**Densities of states near the Fermi level of crystals of space group Immm: calculated values**

Calculations with RPBE in SIESTA gave the densities of states near the Fermi level shown below for 6 crystals of space group Immm. The crystal structures were relaxed beforehand with a different method, PBE. The column for mean atomic mass follows directly from each formula and involves no calculation of the crystal.

\begin{tabular}{lrr}
\hline
crystal & DOS within 0.2 eV of the Fermi level (states/eV per atom) & mean atomic mass (u) \\
\hline
IrRu2 & 1.01 & 131 \\
Cs2ZrAsP & 1.15 & 93 \\
Ta2NbC3 & 0.32 & 82 \\
HfTi2N3 & 0.42 & 53 \\
HfTi4N5 & 0.42 & 44 \\
Ni2RuSi6 & 0.24 & 43 \\
\hline
\end{tabular}

- The mean atomic mass and the density of states near the Fermi level tend to rise together. Where the mean atomic mass is higher, the density of states near the Fermi level is mostly higher.
- Ta2NbC3 departs from the tendency relative to HfTi4N5: a higher mean atomic mass (82 u against 44 u) with a lower density of states near the Fermi level (0.32 states/eV per atom against 0.42 states/eV per atom).
- Cs2ZrAsP has the highest density of states near the Fermi level in the table, 1.15 states/eV per atom, and Ni2RuSi6 the lowest, 0.24 states/eV per atom.